### Table of change in volume per atom, distance to the site's neighbours and density of states near the Fermi level, point defects in crystals that contain molybdenum

All values below are calculated results, not measurements: change in volume per atom, distance to the site's neighbours and density of states near the Fermi level of 13 point defects in crystals that contain molybdenum, obtained with r2SCAN using the unnamed code.

| crystal | crystal structure | defect | change in volume (%) | mean distance to neighbours (Å) | DOS within 0.4 eV of the Fermi level (states/eV per atom) |
|---|---|---|---|---|---|
| NbW2Mo2C5 | P3m1 | Mn-doped, cell of 40 atoms | -1.03 | 2.15 | 0.28 |
| ZrMo2 | I4_1/amd | Nb-doped, −0.8% biaxial strain in the (001) plane, cell of 24 atoms | -0.53 | 3.15 | 0.56 |
| HfMoC2 | P-3m1 | Na-doped, cell of 36 atoms | -0.51 | 2.42 | 0.33 |
| NbMoN2 | P-6m2 | Mn-doped, cell of 36 atoms | -0.02 | 2.24 | 0.37 |
| HfNb3Mo2N6 | P3m1 | W-doped, cell of 48 atoms | 0.03 | 2.14 | 0.38 |
| MoN | WC type | W-doped, cell of 36 atoms | 0.08 | 2.15 | 0.55 |
| Ti2WMoSi4 | Pmm2 | 6.25% Ge, +1.5% biaxial strain in the (001) plane | 0.46 | 2.79 | 0.40 |
| TaWMoP3 | P3m1 | As-doped, cell of 24 atoms | 0.92 | 2.55 | 0.40 |
| Mo | bcc | Zr-doped, cell of 32 atoms | 1.04 | 2.79 | 0.59 |
| Hf2WMoO10 | Cm | 5% N | 1.39 | 2.09 | 0.11 |
| Al5Mo | R-3c | Pb-doped, cell of 36 atoms | 2.22 | 2.88 | 0.27 |
| W2MoSi6 | Fmmm | Zr-doped, cell of 27 atoms | 2.31 | 2.68 | 0.19 |
| MoP | WC type | Bi-doped, cell of 36 atoms | 3.55 | 2.67 | 0.38 |

- Of all entries, Bi-doped MoP has the largest change in volume per atom, at 3.55 %. Mn-doped NbW2Mo2C5 has the smallest, at -1.03 %.
- I see no consistent connection between change in volume per atom and density of states near the Fermi level in these data.
- Mean change in volume per atom: -0.34 % for the 3 crystals that contain niobium, 1.09 % for the remaining ones.